For 11 films with (010) faces, the mean nearest-neighbour distance and work function were calculated at the PBEsol level using the unnamed plane-wave code. The results are collected in the following table.

\begin{tabular}{lrrrr}
\hline
crystal & crystal structure & film & mean nearest-neighbour distance (Å) & work function (eV) \\
\hline
Ti5Al12Co5Pt8(010) & – & 10 Å, Pt at the surface & 2.455 & 4.7 \\
AlSb(010) & Cm & 9.6 Å & 2.695 & 4.3 \\
TiAl4Co(010) & Amm2 & 7.8 Å & 2.497 & 4.3 \\
Hf2NbVN4(010) & Cm & 4.7 Å & 2.055 & 3.7 \\
NiCuAgSn(010) & P2\_1/m & 6.5 Å & 2.591 & 4.6 \\
CoIr2Ru(010) & Cm & 5.4 Å & 2.496 & 4.8 \\
NiPdGe2(010) & P2\_1/m & 7.0 Å & 2.350 & 4.6 \\
WMoSi2Ge2(010) & Amm2 & 9.2 Å & 2.542 & 4.4 \\
Ti5Al12Co5Si8(010) & – & 10 Å, Si at the surface & 2.461 & 4.5 \\
Ti5Al12Co5Ge8(010) & – & 10 Å, Ge at the surface & 2.512 & 4.4 \\
UReB4(010) & Cmmm & 4.6 Å & 1.990 & 3.3 \\
\hline
\end{tabular}

Plotting the work function against the mean nearest-neighbour distance for these entries gives no recognizable trend. Reading down the mean nearest-neighbour distance column, the largest value is that of AlSb(010), 2.695 Å, and the smallest value is that of UReB4(010), 1.990 Å.